The following entries cover 21 crystals that contain oxygen. Their density, formation energy, volume per atom and band gap are calculated values, obtained with PBEsol in the unnamed plane-wave code.

```
crystal	structure	density (g/cm³)	formation energy (eV/atom)	volume per atom (Å³)	band gap (eV)
CdHgO2	P3m1	8.5	-0.62	16.75	0.000
LiAu7O4	C2/m	12.2	-0.14	16.45	0.437
CaO2	I4_1/amd	2.4	-1.30	16.41	0.000
Ba2SrPb3O9	Pm	8.0	-1.73	15.61	0.000
LaNb2AgO7	I-4m2	5.7	-2.57	14.44	0.885
KLaTiO4	P4/nmm	4.9	-3.07	13.95	2.437
Sr4GeSnO8	C2/m	5.8	-2.51	13.74	2.829
KLiNb2O6	R3	4.4	-2.56	12.41	2.734
RbWO3	cubic perovskite	8.5	-2.14	12.38	0.000
Li2ZrWO6	P4/m	5.5	-2.49	11.58	2.153
Ti5NbO10	Amm2	4.4	-2.90	11.53	0.000
LiNb2AgO6	R3	5.7	-2.24	11.47	2.112
Zr2HfTiO8	I-4	6.8	-3.41	10.86	3.420
TiW2MoO8	Cm	8.2	-2.20	10.83	0.000
Li2Cu2TeO6	C2/m	5.1	-1.21	10.78	0.723
LuScNi4O8	C2/m	6.4	-1.75	10.73	0.000
TiZnO3	R3c	5.3	-2.44	10.18	2.891
LuAl2BiO6	P4/mmm	8.7	-2.63	10.17	2.827
TiNbMn2O8	Cmmm	5.2	-2.34	10.11	0.000
TaPO4	Cmmm	8.1	-2.07	9.45	0.000
VCrO3	R3c	5.4	-2.18	9.34	0.000
```

No consistent connection between the formation energy and the volume per atom can be seen among these crystals. Of the crystals listed, CdHgO2 has the largest volume per atom, at 16.75 Å³, and VCrO3 the smallest, at 9.34 Å³.

It should be borne in mind that calculations of this sort cannot establish whether all of these crystals can be made. Some exist only on paper.